Longitudinal speed of sound and elastic constant C44 computed for crystals that contain indium

For 19 crystals that contain indium we calculated the longitudinal speed of sound and elastic constant C44 with PBEsol, using the unnamed plane-wave code, and the results are collected in the table below.

| crystal | structure | longitudinal speed of sound (km/s) | C44 (GPa) |
|---|---|---|---|
| AlIn3O6 | R3 | 6.459 | 72 |
| InNi2Cu | P4/mmm | 5.206 | 106 |
| In2Cu2Au | P3m1 | 3.855 | 35 |
| PaInRu2 | Heusler | 4.199 | 27 |
| Y2InN3 | P-3m1 | 6.654 | 81 |
| YInCO | P6_3mc | 6.067 | 54 |
| Ga4In2Sb3As3 | P3m1 | 4.120 | 26 |
| Al3InO6 | R3 | 8.483 | 104 |
| In2CoCu | Heusler | 4.311 | 65 |
| LiIn3 | Cu3Au type | 2.987 | 12 |
| InP | zinc blende | 4.798 | 43 |
| Sc2GaInO6 | R3 | 7.281 | 73 |
| ScIn3N4 | R3m | 5.788 | 40 |
| AlIn3N4 | R-3m | 6.660 | 106 |
| Ti2InW | P4/mmm | 5.003 | 81 |
| AlInAs2 | I-42d | 4.738 | 43 |
| AlGaInN3 | P6_3mc | 7.021 | 68 |
| InHgPSe | R3m | 3.674 | 19 |
| GaInTe2 | I4/mcm | 2.877 | 21 |

At one end of the range sits Al3InO6, whose longitudinal speed of sound is 8.483 km/s, and at the other end sits GaInTe2, with 2.877 km/s. The longitudinal speed of sound and the elastic constant C44 broadly rise together: a higher longitudinal speed of sound usually comes with a higher elastic constant C44. AlGaInN3 and InNi2Cu go against this tendency: with a longitudinal speed of sound of 7.021 km/s, AlGaInN3 exceeds InNi2Cu (5.206 km/s) in this respect, yet its elastic constant C44, 68 GPa, is lower than that of InNi2Cu, 106 GPa. A further case is ScIn3N4 compared with In2CoCu: the longitudinal speed of sound of ScIn3N4 is higher (5.788 km/s against 4.311 km/s), and still its elastic constant C44 of 40 GPa is lower than the 65 GPa found for In2CoCu.